Mean nearest-neighbour distance and ionisation energy of films with (010) faces

We calculate the mean nearest-neighbour distance and ionisation energy of 14 films with (010) faces with PBEsol in GPAW and collect the values in the table below.

\begin{tabular}{lrrrr}
\hline
crystal & crystal structure & film & mean nearest-neighbour distance (Å) & ionisation energy (eV) \\
\hline
ZrGeO4(010) & Cmmm & 13.4 Å & 1.93 & 7.4 \\
NaNO2(010) & Imm2 & 5.4 Å & 1.52 & 6.3 \\
Li2Ga2Se3S(010) & Cm & 5.9 Å & 2.35 & 5.8 \\
ZrHfS4(010) & P2\_1/m & 7.5 Å & 2.43 & 5.6 \\
CsI3(010) & Pnma & 10.2 Å & 3.13 & 5.6 \\
LiAsSe2(010) & Cc & 13.5 Å & 2.45 & 5.2 \\
Ga2In2SbAs3(010) & Cm & 4.2 Å & 2.49 & 5.1 \\
ZnCdHgTe3(010) & Imm2 & 6.7 Å & 2.69 & 5.1 \\
AlIn2Sb2P(010) & Cm & 6.6 Å & 2.53 & 5.0 \\
In2IBr(010) & Amm2 & 9.3 Å & 3.03 & 5.0 \\
Ga3In2SbAs4(010) & Cm & 8.4 Å & 2.51 & 4.9 \\
PdPtSe4(010) & P2\_1/c & 8.9 Å & 2.38 & 4.8 \\
BaS2(010) & C2/c & 9.4 Å & 2.42 & 4.4 \\
YIn2N3(010) & Immm & 9.6 Å & 2.31 & 4.1 \\
\hline
\end{tabular}

The mean nearest-neighbour distance peaks at 3.13 Å for CsI3(010) and bottoms out at 1.52 Å for NaNO2(010). The table reveals no clear link between the mean nearest-neighbour distance and the ionisation energy.